**Outward shift of the neighbours and maximum shift of a host atom of point defects in crystals that contain arsenic**

The table lists the outward shift of the neighbours and maximum shift of a host atom of 8 point defects in crystals that contain arsenic, calculated with GFN1-xTB in tblite.

| crystal | crystal structure | defect | mean outward shift of neighbours (Å) | max. shift of a host atom (Å) |
|---|---|---|---|---|
| Al3Ga2As5 | R3m | As-on-Ga antisite (site 2 of 2), cell of 30 atoms | 0.06 | 0.568 |
| AlGa2As2P | Pm | P-on-Al antisite (next to 1 As and 3 P), cell of 24 atoms | 0.05 | 0.283 |
| Al5GaAs3P3 | P3m1 | P-on-Ga antisite, cell of 48 atoms | −0.01 | 0.142 |
| Al3Ga5As8 | P3m1 | Ga-on-Al antisite (site 3 of 3), cell of 48 atoms | 0.07 | 0.072 |
| In4As3P | R3m | P vacancy, cell of 31 atoms | −0.42 | 1.032 |
| Al2Ga4As3P3 | P1 | Ga-on-Al antisite (next to 1 As and 3 P), cell of 36 atoms | 0.06 | 0.068 |
| In2AsP | R3m | As-on-In antisite (next to 1 As and 3 P), cell of 28 atoms | −0.20 | 0.601 |
| B4AsN3 | Pmm2 | As vacancy, cell of 31 atoms | −0.22 | 0.526 |

Of all entries, the Ga-on-Al antisite in Al3Ga5As8 has the largest outward shift of the neighbours, at 0.07 Å, and the P vacancy in In4As3P the smallest, at −0.42 Å. Broadly, a larger maximum shift of a host atom goes with a smaller outward shift of the neighbours in this set. The As-on-Ga antisite in Al3Ga2As5 runs against this trend: its maximum shift of a host atom is larger than that of the P-on-Ga antisite in Al5GaAs3P3 (0.568 Å against 0.142 Å), yet its outward shift of the neighbours, at 0.06 Å, is larger than the −0.01 Å of the P-on-Ga antisite in Al5GaAs3P3. Averaged over the 5 entries that contain gallium, the outward shift of the neighbours is 0.05 Å. For the rest it is −0.28 Å.